**Table of densities of states near the Fermi level for crystals of four elements**

Using Quantum ESPRESSO, the densities of states near the Fermi level of 12 crystals of four elements were calculated with PW91. The results are tabulated below. All structures had previously been relaxed using PBE. No calculation is involved in the mean atomic mass, which is fixed by the formula.

| crystal | DOS within 0.2 eV of the Fermi level (states/eV per atom) | mean atomic mass (u) |
|---|---|---|
| TiMoCN (R3m) | 0.401 | 42.46 |
| Sr2TiNbO6 (P4/mmm) | 0.204 | 41.20 |
| CaLuAl4Ge4 (P2/m) | 0.203 | 61.35 |
| AlAgRhRu (F-43m) | 1.223 | 84.71 |
| Ta2Mo2CN3 (P3m1) | 0.315 | 75.98 |
| BaLuAl4Ge4 (P2/m) | 0.229 | 71.07 |
| NiPtSiGe (Pmn2_1) | 0.311 | 88.62 |
| Ti2V2WC5 (R3m) | 0.343 | 44.15 |
| AlIn4P2N3 (R3m) | 0.074 | 59.02 |
| Ru2Mo2CN3 (P3m1) | 0.840 | 56.01 |
| Ta2W2C3N (Fmm2) | 0.382 | 97.45 |
| Hf3MoC2N2 (P4mm) | 0.412 | 85.43 |

The density of states near the Fermi level and the mean atomic mass do not appear to be related in any clear way here. At the top of the range in density of states near the Fermi level stands AlAgRhRu with 1.223 states/eV per atom. At the bottom stands AlIn4P2N3 with 0.074 states/eV per atom. Some of these crystals exist only on paper, and whether all of them can be made is not shown by calculations of this kind.